**Minimum direct gap, electron affinity and ionisation energy across sheets that contain iodine, as calculated**

VASP calculations at the LDA level supplied the minimum direct gap, electron affinity and ionisation energy of the 9 sheets that contain iodine collected here. All geometries had first been relaxed with PBE+D3(BJ), a different method from the one used here.

```
crystal            form  minimum direct gap (eV)  electron affinity (eV)  ionisation energy (eV)
Bi2PICl2       2 layers                    1.041                     4.4                     5.3
Ga2Te2ICl      4 layers                    1.399                     4.4                     5.8
BiSbS2I2       2 layers                    1.538                     4.9                     6.4
CuI            3 layers                    1.593                     3.4                     5.0
AsI3           2 layers                    2.074                     4.3                     6.3
BiI3           2 layers                    2.335                     4.3                     6.6
CdGeI4     single layer                    2.358                     4.3                     6.1
CaPb3I8        2 layers                    2.699                     4.0                     6.5
LaYI2O2        2 layers                    3.467                     3.1                     6.5
```

The largest minimum direct gap in the table belongs to LaYI2O2, at 3.467 eV, and the smallest minimum direct gap to Bi2PICl2, at 1.041 eV. Sorting the table by electron affinity reveals a broad trend: crystals with a larger electron affinity mostly have a smaller minimum direct gap. One pair that goes against it is CdGeI4 and CuI. Although CdGeI4 has the larger electron affinity, 4.3 eV compared with 3.4 eV, its minimum direct gap of 2.358 eV is larger than the 1.593 eV of CuI.